I calculated the density and mean nearest-neighbour distance of 11 crystals of three elements with CHGNet 0.3.0, using the chgnet package, and collected the results in the table below. The mean atomic mass follows from the chemical formula alone, so it is not a computed result.

\begin{tabular}{lrrrr}
\hline
crystal & structure & density (g/cm³) & mean nearest-neighbour distance (Å) & mean atomic mass (u) \\
\hline
YAlO3 & cubic perovskite & 5.3 & 2.0110 & 32.78 \\
CaIn2As2 & P6\_3/mmc & 5.0 & 2.8112 & 83.91 \\
NbInO4 & P2/c & 5.9 & 1.9842 & 45.29 \\
Hf4TiN5 & I4/mmm & 12.2 & 2.1958 & 83.19 \\
ScAlO3 & Pnma & 3.7 & 1.8503 & 23.99 \\
Lu4PdGe8 & Pmm2 & 8.8 & 2.6992 & 106.72 \\
Sc2InN3 & P-3m1 & 5.7 & 2.2759 & 41.13 \\
FeCo3Si2 & C2/m & 7.3 & 2.3519 & 48.14 \\
Ta2Cd2O7 & Fd-3m & 8.0 & 2.0653 & 63.52 \\
Li2MnO2 & P-3m1 & 3.5 & 2.0382 & 20.16 \\
TaNbO5 & I4mm & 4.3 & 1.9264 & 50.55 \\
\hline
\end{tabular}

Of all the crystals here, Hf4TiN5 has the highest density (12.2 g/cm³) and Li2MnO2 the lowest density (3.5 g/cm³). On the whole, a higher density goes with a higher mean atomic mass in this table.

Against this tendency, the mean atomic mass of FeCo3Si2 (48.14 u) is lower than that of CaIn2As2 (83.91 u), although FeCo3Si2 has a higher density (7.3 g/cm³ against 5.0 g/cm³). Compared with FeCo3Si2, CaIn2As2 is less dense although its atoms are heavier. Density equals the mean atomic mass divided by the volume per atom, and the volume per atom of CaIn2As2 is 27.877 Å³, against 10.898 Å³ for FeCo3Si2. That explains it. The 6 crystals that contain oxygen have a mean density of 5.1 g/cm³, the others one of 7.8 g/cm³.